# Work function and density of states near the Fermi level of films with (10-10) faces

The table lists the work function and density of states near the Fermi level of 6 films with (10-10) faces. All values were calculated with PBEsol in SIESTA 5.4.2. The structures used here come from an earlier relaxation with LDA.

| crystal | crystal structure | film | work function (eV) | DOS within 0.2 eV of the Fermi level (states/eV per atom) |
|---|---|---|---|---|
| NiPt(10-10) | R-3m | 3.8 Å | 5.3 | 1.80 |
| NiCu(10-10) | R-3m | 4.2 Å | 4.9 | 1.33 |
| ScRuGe(10-10) | P-62m | 5.9 Å | 3.6 | 0.80 |
| MoP(10-10) | NiAs type | 11.0 Å | 4.8 | 0.48 |
| NbSiC2(10-10) | P6_3mc | 13.7 Å | 3.5 | 0.40 |
| Pd2Si(10-10) | P-62m | 16.7 Å | 4.7 | 0.21 |

The work function ranges from 3.5 eV for NbSiC2(10-10) to 5.3 eV for NiPt(10-10). As a rule, the work function is larger in the crystals whose density of states near the Fermi level is higher. The rule is not strict. ScRuGe(10-10) has a higher density of states near the Fermi level than MoP(10-10) (0.80 states/eV per atom against 0.48 states/eV per atom). Yet its work function is smaller: 3.6 eV against 4.8 eV.